Films that contain silicon: work function, surface energy and mean nearest-neighbour distance

Below you will find 7 films that contain silicon with their work function, surface energy and mean nearest-neighbour distance, all of them computed with revPBE in SIESTA.

```json
[
  {"crystal": "Y2AlSi2Sn(010)", "crystal structure": "C2/m", "film": "4.2 Å", "work function (eV)": 3.02, "surface energy (J/m²)": 0.9, "mean nearest-neighbour distance (Å)": 2.6932},
  {"crystal": "CaSi2(10-11)", "crystal structure": "R-3m", "film": "9.7 Å", "work function (eV)": 3.67, "surface energy (J/m²)": 0.9, "mean nearest-neighbour distance (Å)": 2.6266},
  {"crystal": "TiSi(010)", "crystal structure": "Cmmm", "film": "8.3 Å", "work function (eV)": 3.18, "surface energy (J/m²)": 1.1, "mean nearest-neighbour distance (Å)": 2.6485},
  {"crystal": "Pt2Si(100)", "crystal structure": "I4/mmm", "film": "9.9 Å", "work function (eV)": 4.90, "surface energy (J/m²)": 1.5, "mean nearest-neighbour distance (Å)": 2.4775},
  {"crystal": "TiVSi4(010)", "crystal structure": "Amm2", "film": "5.2 Å", "work function (eV)": 4.20, "surface energy (J/m²)": 1.8, "mean nearest-neighbour distance (Å)": 2.4936},
  {"crystal": "HfNi2Si2(100)", "crystal structure": "I4/mmm", "film": "3.8 Å", "work function (eV)": 4.13, "surface energy (J/m²)": 2.1, "mean nearest-neighbour distance (Å)": 2.3553},
  {"crystal": "ZrCo2Si2(100)", "crystal structure": "I4/mmm", "film": "7.4 Å", "work function (eV)": 4.16, "surface energy (J/m²)": 2.6, "mean nearest-neighbour distance (Å)": 2.3632}
]
```

Crystals with a larger mean nearest-neighbour distance mostly have a smaller work function. Compare Pt2Si(100) and HfNi2Si2(100): the mean nearest-neighbour distance is larger for Pt2Si(100) (2.4775 Å, against 2.3553 Å), but the work function is larger (4.90 eV, against 4.13 eV). Of all the crystals here, Pt2Si(100) has the largest work function (4.90 eV), while Y2AlSi2Sn(010) has the smallest (3.02 eV).